For 6 crystals that contain oxygen, the elastic constant C44, transverse speed of sound, band gap and Young's modulus were calculated with r2SCAN+rVV10 using VASP, and the results are collected in the table below.

| crystal | structure | C44 (GPa) | transverse speed of sound (km/s) | band gap (eV) | Young's modulus (GPa) |
|---|---|---|---|---|---|
| BaSrTi2O6 | Fm-3m | 128.85 | 4.677 | 2.234 | 303 |
| SrTi2PbO6 | Fm-3m | 115.80 | 4.119 | 2.336 | 286 |
| BaZrO3 | cubic perovskite | 93.50 | 4.096 | 3.667 | 258 |
| BaGaO2F | P4/mmm | 89.89 | 3.649 | 1.710 | 223 |
| CeO2 | fluorite | 59.33 | 3.363 | 2.180 | 214 |
| Cu2O | Pn-3m | 2.54 | 0.765 | 0.780 | 11 |

At the top of the range for band gap is BaZrO3, with 3.667 eV. At the bottom is Cu2O, with 0.780 eV. Crystals with a higher Young's modulus tend to have a larger band gap as well, although the trend is not perfect. BaSrTi2O6 and BaZrO3 go against this tendency. The Young's modulus is higher for BaSrTi2O6 (303 GPa) than for BaZrO3 (258 GPa), whereas the band gap of BaSrTi2O6, 2.234 eV, is smaller than that of BaZrO3, 3.667 eV.